Calculations with PBEsol in GPAW 26.7.0 gave the mean nearest-neighbour distance and work function of 13 films that contain copper, which are listed in the table.

```
crystal	crystal structure	film	mean nearest-neighbour distance (Å)	work function (eV)
Cu3Au2(0001)	–	10 Å, Au at the surface	2.52	5.0
Cu3Au(111)	Cu3Au type	8.6 Å	2.59	5.0
CuSe2(100)	Pnnm	7.5 Å	2.37	5.0
CuAu(110)	–	10 Å, Au at the surface	2.65	4.9
Al2Cu2Ir(0001)	–	10 Å, Ir at the surface	2.42	4.8
Cu2Sb(100)	P4/nmm	7.9 Å	2.52	4.8
Al2CuRh(110)	P4/mmm	8.4 Å	2.53	4.8
Al2Cu(110)	antifluorite	10.1 Å	2.47	4.6
Ni2Cu(100)	I4/mmm	4.9 Å	2.37	4.5
Al4Cu(001)	I4/m	3.9 Å	2.57	4.4
CuSn(10-10)	NiAs type	7.1 Å	2.54	4.2
TiCu(001)	P4/nmm	5.8 Å	2.56	4.2
Al5In2Cu7(110)	–	14 Å, In at the surface	2.55	4.1
```

The 3 crystals that contain gold had a mean work function of 5.0 eV. The others had a mean of 4.5 eV. In this set, the work function did not follow the mean nearest-neighbour distance in any clear way.